Crystals of space group Pmn2_1 that contain fluorine, with calculated band gaps

Calculated data: band gaps of 6 crystals of space group Pmn2_1 that contain fluorine. Method: LDA. Program: GPAW. Structures were relaxed with PBEsol before these calculations. The column for mean atomic mass is not computed. It is taken from the chemical formula.

```
crystal	band gap (eV)	mean atomic mass (u)
AgAsF4	2.046	43.1
AgSbF4	2.183	50.9
LiSbBr2F2	2.737	54.4
AuAsF4	0.000	58.0
AgBiF4	1.967	65.5
Cs4PF	0.000	96.9
```

The series AgAsF4 2.046 eV, AgSbF4 2.183 eV, AgBiF4 1.967 eV replaces one element by the next one down its group. The band gap goes up at some steps and down at others. The band gap mostly runs against the mean atomic mass. A higher mean atomic mass tends to mean a smaller band gap. LiSbBr2F2 goes against this: its mean atomic mass is higher than that of AgAsF4 (54.4 u against 43.1 u), yet its band gap is larger (2.737 eV against 2.046 eV). The 3 crystals that contain silver have a mean band gap of 2.065 eV. The others have a mean band gap of 0.912 eV. Band gaps here are from LDA, which usually underestimates them.